# Table of crystals with the rock-salt structure with density and lattice parameter a

The table holds 17 crystals with the rock-salt structure. It lists their density and lattice parameter a. The unnamed code was used to compute these with PBE+D3(BJ). The mean atomic mass does not come from the calculations. The formula fixes it.

```
crystal  density (g/cm³)  a (Å)  mean atomic mass (u)
LiCl                 2.2   5.04                 21.20
TiC                  5.0   4.29                 29.94
MnO                  5.3   4.45                 35.47
FeO                  6.1   4.28                 35.92
ZrN                  7.4   4.56                 52.62
ScAs                 5.0   5.41                 59.94
ZrS                  5.9   5.17                 61.64
MnSe                 6.0   5.29                 66.95
LaP                  5.3   5.99                 84.94
LaS                  5.8   5.82                 85.48
GaSb                 6.8   5.71                 95.74
SnAs                 6.8   5.73                 96.82
TaN                 15.4   4.38                 97.48
SnSe                 6.1   5.97                 98.84
YSb                  6.1   6.13                105.33
HgS                  9.4   5.49                116.33
CdTe                 7.3   6.02                120.00
```

The largest lattice parameter a belongs to YSb, with 6.13 Å. The smallest belongs to FeO, with 4.28 Å. Crystals with a higher mean atomic mass mostly have a larger lattice parameter a as well. This is a tendency, not a strict rule. An exception: TaN has a mean atomic mass of 97.48 u, above the 59.94 u of ScAs. Its lattice parameter a, 4.38 Å, is smaller than the 5.41 Å of ScAs. The mean atomic mass hardly differs between GaSb and TaN. It is 95.74 u and 97.48 u. The lattice parameter a is clearly different, at 5.71 Å and 4.38 Å.